Substitution energy, change in volume per atom and distance to the site's neighbours across scandium-doped crystals

The table below lists 10 scandium-doped crystals with their substitution energy, change in volume per atom and distance to the site's neighbours, all calculated with PET-MAD-S 1.6 in UPET 0.3.1.

\begin{tabular}{lrrrrr}
\hline
crystal & crystal structure & defect & substitution energy (eV) & change in volume (\%) & mean distance to neighbours (Å) \\
\hline
ZrHf3C4 & Pmmm & Sc-doped, cell of 32 atoms & 0.8 & -0.230 & 2.347 \\
ZrV2 & cubic Laves & Sc-doped, cell of 24 atoms & 0.5 & 0.183 & 3.114 \\
TaCo6Mo & P4/mmm & Sc-doped, cell of 32 atoms & 0.5 & 0.398 & 2.574 \\
Ti3Al & P6\_3/mmc & Sc-doped, cell of 24 atoms & 0.4 & 1.423 & 2.925 \\
Hf2Sn2TeS7 & Cm & Sc-doped, cell of 24 atoms & 0.3 & -0.478 & 2.579 \\
ZrHf2Al & Pmm2 & Sc-doped, cell of 32 atoms & 0.0 & 0.158 & 3.120 \\
GaAlN2 & P3m1 & Sc-doped, cell of 32 atoms & 0.0 & 2.167 & 2.047 \\
TiTaAl4 & Amm2 & Sc-doped, cell of 36 atoms & -0.4 & 0.968 & 2.866 \\
Zr5HfN6 & P-1 & Sc-doped, cell of 24 atoms & -0.8 & -0.618 & 2.286 \\
Ta3NbO8 & P4/mmm & Sc-doped, cell of 48 atoms & -4.6 & 0.172 & 2.206 \\
\hline
\end{tabular}

Sc-doped GaAlN2 has the largest change in volume per atom in the table at 2.167 %, and Sc-doped Zr5HfN6 the smallest change in volume per atom at -0.618 %. Sorting by substitution energy does not put the change in volume per atom in any recognizable order. For the 4 crystals that contain aluminium, the mean change in volume per atom comes to 1.179 %, compared with -0.096 % for all other entries. Only neutral defects are considered, with the pure elements as the source and sink of atoms.